### Computed net spin moments per atom of crystals of three elements

For 10 crystals of three elements, the net spin moments per atom given below were computed with SIESTA 5.4.2 at the vdW-DF2 level. Structural relaxation preceded the present calculations and was carried out with PBEsol. The mean atomic mass requires no calculation and is obtained from the chemical formula.

| crystal | mean atomic mass (u) | net moment per atom (μB) |
|---|---|---|
| ZnFe2Ni3 (P4/mmm) | 58.9 | 1.091 |
| KVSe2 (R3m) | 62.0 | 0.500 |
| Na2FeO3 (Cmc2_1) | 25.0 | 0.000 |
| BaMn2Si2 (I4/mmm) | 60.7 | 0.000 |
| AlFe2Sn (P-3m1) | 64.3 | 0.095 |
| Co2SiGe (P4/mmm) | 54.6 | 0.336 |
| Al2Co9Ge (P-3m1) | 54.7 | 0.893 |
| CaHfNi10 (P6/mmm) | 67.1 | 0.123 |
| LiCu2F5 (Cmcm) | 28.6 | 0.000 |
| CsNiCl3 (P6_3/mmc) | 59.6 | 0.400 |

Within this table, no clear relation between the net spin moment per atom and the mean atomic mass is apparent.